**Point defects in crystals that contain tin and their computed maximum atomic spin moment and gap between filled and empty levels**

Below are maximum atomic spin moment and gap between filled and empty levels of 8 point defects in crystals that contain tin. They come from HSE03 calculations run in VASP. Before these calculations, the structures had been relaxed with PBEsol.

```
crystal	crystal structure	defect	max. spin moment of an atom (μB)	gap between filled and empty levels (eV)
SiGe2Sn3N8	C2/m	Ga-doped, cell of 28 atoms	0.1	0.0
CsRbSnI6	F-43m	Al-doped, cell of 36 atoms	0.1	0.0
Ba2TiSnO6	Fm-3m	Cu interstitial, cell of 31 atoms	0.5	0.0
ZnSnSe2	Pm	Sb-doped, cell of 32 atoms	0.3	0.1
SiGe2SnO8	Imm2	25% B	0.3	0.3
SnO2	P4_2/mnm	F interstitial, cell of 25 atoms	0.4	1.6
SnSiO4	P-42_1m	Nb-doped, cell of 24 atoms	0.8	1.9
Sc2ZnSnO6	R3	8.33% N	0.6	2.1
```

Where the gap between filled and empty levels is larger, the maximum atomic spin moment is usually larger too. SiGe2SnO8 with 25% B and the Cu interstitial in Ba2TiSnO6 go against the tendency. The gap between filled and empty levels is larger for SiGe2SnO8 with 25% B, at 0.3 eV against 0.0 eV. Its maximum atomic spin moment is still smaller, at 0.3 μB against 0.5 μB. The mean gap between filled and empty levels is 1.2 eV among the 5 crystals that contain oxygen. It is 0.0 eV among the others.